Computed degree of spin polarisation near the Fermi level, density of states near the Fermi level and net spin moment per atom for crystals that contain vanadium

This table contains degree of spin polarisation near the Fermi level, density of states near the Fermi level and net spin moment per atom of 13 crystals that contain vanadium, computed at the LDA level with VASP 6.6.1. The crystal structures had been relaxed beforehand with PBE+D3(BJ). No calculation is involved in the mean atomic mass, which is fixed by the formula.

```
crystal	structure	mean atomic mass (u)	degree of spin polarisation (%)	DOS within 0.2 eV of the Fermi level (states/eV per atom)	net moment per atom (μB)
VS2	Imma	38	33.4	0.54	0.30
VS2	P6_3/mmc	38	10.6	0.93	0.10
VCl3	R-3	39	100.0	0.96	0.50
VSbS4	P-6m2	50	19.8	0.68	0.08
VPSe2S2	P3m1	51	1.1	0.61	0.07
ZrVAs2Cl2	Pm	60	33.5	0.66	0.11
VSnSe3S	P3m1	73	49.0	0.39	0.16
VPtSe2S2	P2/m	78	63.6	0.50	0.19
VAlTe2Se2	Pm	82	20.5	0.59	0.14
VAlTe4	P2/m	98	12.0	0.66	0.05
VSbTe4	P-6m2	114	23.9	0.66	0.13
VPtTe4	C2/m	126	26.5	0.62	0.22
VPtTe4	P2/m	126	44.9	0.66	0.25
```

In general, the net spin moment per atom is larger where the degree of spin polarisation near the Fermi level is higher. One exception is given by VSnSe3S and VS2 (Imma), with values of degree of spin polarisation near the Fermi level of 49.0 % and 33.4 % and values of net spin moment per atom of 0.16 μB and 0.30 μB. Here the crystal with the higher degree of spin polarisation near the Fermi level, VSnSe3S, has the smaller net spin moment per atom. A second departure is seen between ZrVAs2Cl2 and VAlTe2Se2. The degree of spin polarisation near the Fermi level is higher for ZrVAs2Cl2 (33.5 %) than for VAlTe2Se2 (20.5 %), whereas the net spin moment per atom is smaller for ZrVAs2Cl2 (0.11 μB) than for VAlTe2Se2 (0.14 μB). For VS2 (Imma) and ZrVAs2Cl2, the values of degree of spin polarisation near the Fermi level lie close together (33.4 %, 33.5 %), whereas those of net spin moment per atom do not (0.30 μB, 0.11 μB).